### Band gaps for a set of crystals of space group Cmcm that contain iodine

For this report I calculated the band gaps of 6 crystals of space group Cmcm that contain iodine, using PBE in GPAW 26.7.0, and the results are gathered in the table below. All structures had first been relaxed with r2SCAN, and these relaxed structures were then used for the calculations. It should be said that the mean atomic mass is taken from the formula and is not an output of the calculations.

\begin{tabular}{lrr}
\hline
crystal & mean atomic mass (u) & band gap (eV) \\
\hline
LiI & 67 & 4.0 \\
SrTlI3 & 135 & 3.3 \\
SrBiIO2 & 91 & 2.9 \\
CsCu2I3 & 107 & 2.1 \\
TlPbI3 & 158 & 2.1 \\
TlI & 166 & 2.1 \\
\hline
\end{tabular}

Crystals whose mean atomic mass is higher mostly turn out to have a smaller band gap. SrTlI3 goes against this. Its mean atomic mass is higher than that of SrBiIO2 (135 u against 91 u), yet its band gap is larger (3.3 eV against 2.9 eV).